### Crystals of space group R3m compared by minimum direct gap and formation energy

For 10 crystals of space group R3m, the minimum direct gap and formation energy were calculated with Quantum ESPRESSO 7.5 at the PBE level and are given in the table. The mean atomic mass is not a result of the calculations. It follows directly from the chemical formula.

| crystal | mean atomic mass (u) | minimum direct gap (eV) | formation energy (eV/atom) |
|---|---|---|---|
| V2MnCoSb2 | 77 | 0.2 | −0.166 |
| Ti2Si3C5 | 24 | 1.4 | −0.187 |
| SnPbSeS | 109 | 0.2 | −0.487 |
| Mg3SiO5 | 20 | 2.5 | −2.618 |
| BaZrHfSnO6 | 62 | 3.4 | −2.902 |
| NaLiICl | 48 | 3.3 | −1.543 |
| Si7Ge | 34 | 1.2 | 0.009 |
| LiCuBrCl | 46 | 1.4 | −1.074 |
| VInC2 | 47 | 1.2 | 0.610 |
| SrZrHfSnO6 | 57 | 3.5 | −2.892 |

A higher formation energy usually goes together with a smaller minimum direct gap in this table. The trend is broken by Si7Ge and SnPbSeS. With 0.009 eV/atom, Si7Ge has a higher formation energy than SnPbSeS with −0.487 eV/atom, but the minimum direct gap of Si7Ge (1.2 eV) is larger than that of SnPbSeS (0.2 eV). The 3 crystals that contain oxygen have a mean minimum direct gap of 3.1 eV. For the others, the mean is 1.3 eV.